Results for point defects in crystals that contain fluorine: distance to the site's neighbours, gap between filled and empty levels and change in volume per atom

The following table lists 11 point defects in crystals that contain fluorine together with their distance to the site's neighbours, gap between filled and empty levels and change in volume per atom, values that were obtained from r2SCAN calculations carried out in VASP.

| crystal | crystal structure | defect | mean distance to neighbours (Å) | gap between filled and empty levels (eV) | change in volume (%) |
|---|---|---|---|---|---|
| Cs2InAgF6 | Fm-3m | 16.7% O | 2.0129 | 0.00 | -5.08 |
| K2NaAlF6 | Fm-3m | Li-doped, cell of 40 atoms | 2.1568 | 8.38 | -2.14 |
| CsCdF3 | cubic perovskite | Al-doped, cell of 35 atoms | 1.8457 | 0.00 | -1.50 |
| SrF2 | fluorite | In-doped, cell of 24 atoms | 2.4669 | 0.53 | -1.06 |
| BaAlBO3F2 | P-62c | 16.7% La | 2.8551 | 0.00 | -0.68 |
| BaIF | P4/nmm | H-doped, cell of 24 atoms | 2.7136 | 4.31 | -0.03 |
| ZnF2 | rutile | Al-doped, cell of 24 atoms | 1.8337 | 0.00 | 0.49 |
| BeF2 | P3_121 | 5.56% O | 1.6072 | 2.32 | 0.65 |
| BaCdSbF | P4/nmm | 25% Te | 3.0336 | 0.00 | 0.89 |
| BaClF | P4/nmm | 25% O | 2.6768 | 1.55 | 1.15 |
| KMgF3 | cubic perovskite | 25% Bi | 2.3512 | 1.13 | 15.03 |

In this table, the change in volume per atom and the gap between filled and empty levels do not appear to be related in any clear way.